For 12 point defects in crystals that contain arsenic, the defect formation energy and outward shift of the neighbours were calculated with PET-OMat-S, using UPET 0.3.1. The results are given in the following table.

| crystal | crystal structure | defect | defect formation energy (eV) | mean outward shift of neighbours (Å) |
|---|---|---|---|---|
| GaB2AsN2 | Cm | N vacancy (4-fold site), cell of 35 atoms | 3.362 | 0.6 |
| AlGaAsN | P3m1 | As-on-Ga antisite (4-fold site), cell of 32 atoms | 1.164 | 0.5 |
| Ga3SbAs2 | P3m1 | Sb-on-As antisite (site 2 of 4), cell of 36 atoms | 0.397 | 0.1 |
| Ca3As2P | P-62m | Ca vacancy (site 2 of 2), cell of 35 atoms | 3.800 | 0.1 |
| GaAs | I-4m2 | Ga-on-As antisite, −2% biaxial strain in the (001) plane, cell of 32 atoms | 2.522 | 0.0 |
| GaInAs2 | R3m | As-on-In antisite (site 2 of 2), cell of 32 atoms | 1.311 | 0.0 |
| Al2In3As3P2 | R3m | Al vacancy (site 2 of 2), cell of 29 atoms | 3.918 | -0.1 |
| GaIn3As3P | Pmm2 | Ga-on-In antisite (next to 3 As and 1 P), cell of 32 atoms | -0.174 | -0.1 |
| GaAlAs2 | R3m | Ga vacancy, cell of 27 atoms | 3.390 | -0.2 |
| In5As4N | R3m | As vacancy (site 3 of 4), cell of 29 atoms | 1.751 | -0.2 |
| In4SbAsP2 | Amm2 | In vacancy (next to 2 As and 2 P), cell of 31 atoms | 3.179 | -0.2 |
| Cd2SiGeAs4 | I-4 | Si vacancy, cell of 31 atoms | 2.350 | -0.6 |

Ordering the crystals by defect formation energy did not bring their outward shift of the neighbours into any evident pattern. Of the crystals in the table, the Al vacancy in Al2In3As3P2 had the highest defect formation energy, at 3.918 eV, and the Ga-on-In antisite in GaIn3As3P the lowest, at -0.174 eV. Only neutral defects were considered, and the pure elements served as the reservoir for exchanged atoms.